Here you find calculated work function, surface energy and mean nearest-neighbour distance for 12 films that contain nickel. The method is PBEsol, and the program is Quantum ESPRESSO 7.5.

```
crystal	crystal structure	film	work function (eV)	surface energy (J/m²)	mean nearest-neighbour distance (Å)
LaZnNi(10-10)	P-62m	18.5 Å	2.767	1.298	2.6766
Al3Ni(11-20)	R-3m	7.1 Å	4.284	1.441	2.4773
SrNiCuAs2(100)	I-4m2	4.1 Å	3.678	0.876	2.4529
FeCoNi2(110)	Pmmm	8.0 Å	5.234	1.631	2.3939
NiPtGe2(010)	Pmc2_1	11.9 Å	4.792	1.910	2.3894
MnCoNi2(110)	F-43m	7.9 Å	4.725	2.223	2.3717
Ni2Ge(010)	Pnma	5.7 Å	4.857	1.845	2.3569
CoNiIrSi6(11-20)	P3m1	5.8 Å	4.878	1.676	2.2959
Co2NiSi6(10-10)	P-3m1	6.5 Å	4.908	2.126	2.2635
VCo2NiSi2(010)	P2_1/m	3.5 Å	4.722	2.421	2.2169
YNi2B2C(100)	I4/mmm	7.0 Å	4.184	2.450	1.8225
YNiC2(010)	Amm2	4.5 Å	4.157	2.363	1.7522
```

The work function is largest for FeCoNi2(110) (5.234 eV) and smallest for LaZnNi(10-10) (2.767 eV). Plot work function against mean nearest-neighbour distance for these crystals. The points show no clear pattern.